The table below lists the density, mean nearest-neighbour distance and formation energy of 12 crystals that contain gallium, which I calculated with MACE-MPA-0 in MACE 0.3.16.

```
crystal      structure  density (g/cm³)  mean nearest-neighbour distance (Å)  formation energy (eV/atom)
Al4GaAs5           R3m            3.914                                2.477                     -0.4607
ScGaIn2O6        P-6m2            5.789                                2.056                     -2.2656
AlGaTe2         I4/mcm            5.037                                2.830                     -0.3591
BaSrAlGa7           Cm            5.471                                2.783                     -0.4271
Nb6GaIn           Pm-3            8.497                                2.664                     -0.0941
TiGa3           I4/mmm            6.838                                2.671                     -0.3669
GaAlN2            Pmmn            5.709                                2.055                     -0.6240
Al4GaIn3O12         R3            5.767                                1.935                     -2.4226
AlGaIn2Se6          Cm            5.224                                2.557                     -0.5590
Al3Ga2InN6        P3m1            4.911                                1.940                     -0.8549
ScGaN2           P-3m1            5.605                                2.174                     -0.9570
SrZrGa2O6          R32            5.984                                2.034                     -2.4953
```

Of all entries, Nb6GaIn comes out with the highest formation energy (-0.0941 eV/atom). The lowest formation energy is that of SrZrGa2O6, at -2.4953 eV/atom. As a rule in this table, a higher formation energy goes together with a larger mean nearest-neighbour distance. Nb6GaIn and BaSrAlGa7 go against this. Nb6GaIn has the higher formation energy of the two, -0.0941 eV/atom compared with -0.4271 eV/atom, but its mean nearest-neighbour distance, 2.664 Å, is smaller than the 2.783 Å of BaSrAlGa7. Mean formation energy: -2.3945 eV/atom for the 3 crystals that contain oxygen, -0.5225 eV/atom for the others.